## Table of maximum atomic spin moment, volume per atom and formation energy for crystals that contain cobalt

This table gives maximum atomic spin moment, volume per atom and formation energy for 11 crystals that contain cobalt. The values are not measured. They were calculated with PBE, using VASP 6.6.1. The column with the mean atomic mass was not calculated. It is obtained from the formula of each crystal.

```json
[
  {"crystal": "La5CoSb3", "structure": "P6_3/mcm", "mean atomic mass (u)": 124.31, "max. spin moment of an atom (μB)": 0.00, "volume per atom (Å³)": 30.1, "formation energy (eV/atom)": -0.87},
  {"crystal": "CoCuHg4", "structure": "P6_222", "mean atomic mass (u)": 154.14, "max. spin moment of an atom (μB)": 1.15, "volume per atom (Å³)": 19.6, "formation energy (eV/atom)": 0.23},
  {"crystal": "Zr2NbCo", "structure": "I-42m", "mean atomic mass (u)": 83.57, "max. spin moment of an atom (μB)": 0.00, "volume per atom (Å³)": 18.4, "formation energy (eV/atom)": -0.12},
  {"crystal": "Sc2Ga8Co", "structure": "P4/mmm", "mean atomic mass (u)": 64.24, "max. spin moment of an atom (μB)": 0.00, "volume per atom (Å³)": 16.8, "formation energy (eV/atom)": -0.46},
  {"crystal": "Co4SnP8", "structure": "I4_1/a", "mean atomic mass (u)": 46.33, "max. spin moment of an atom (μB)": 0.00, "volume per atom (Å³)": 15.4, "formation energy (eV/atom)": -0.10},
  {"crystal": "Al4CoNi2Ag", "structure": "Pmmm", "mean atomic mass (u)": 49.01, "max. spin moment of an atom (μB)": 0.61, "volume per atom (Å³)": 13.1, "formation energy (eV/atom)": -0.45},
  {"crystal": "CoNi2Pt", "structure": "R-3m", "mean atomic mass (u)": 92.85, "max. spin moment of an atom (μB)": 1.80, "volume per atom (Å³)": 12.4, "formation energy (eV/atom)": 0.01},
  {"crystal": "VCo4Mo", "structure": "C2/m", "mean atomic mass (u)": 63.77, "max. spin moment of an atom (μB)": 0.94, "volume per atom (Å³)": 11.8, "formation energy (eV/atom)": -0.02},
  {"crystal": "Mn2CoNi12Pt", "structure": "I4/mmm", "mean atomic mass (u)": 66.76, "max. spin moment of an atom (μB)": 3.37, "volume per atom (Å³)": 11.5, "formation energy (eV/atom)": -0.06},
  {"crystal": "Ga2Co5P", "structure": "Pbam", "mean atomic mass (u)": 58.14, "max. spin moment of an atom (μB)": 0.62, "volume per atom (Å³)": 11.3, "formation energy (eV/atom)": -0.29},
  {"crystal": "Co5Cu", "structure": "Cm", "mean atomic mass (u)": 59.70, "max. spin moment of an atom (μB)": 1.64, "volume per atom (Å³)": 11.0, "formation energy (eV/atom)": 0.07}
]
```

The maximum atomic spin moment and the formation energy tend to rise together: a larger maximum atomic spin moment usually goes with a higher formation energy. Compare Mn2CoNi12Pt and CoCuHg4. Mn2CoNi12Pt has the larger maximum atomic spin moment, 3.37 μB against 1.15 μB. Its formation energy, however, is lower: -0.06 eV/atom against 0.23 eV/atom. For the 3 crystals that contain nickel, the mean maximum atomic spin moment is 1.93 μB, compared with 0.54 μB for the others.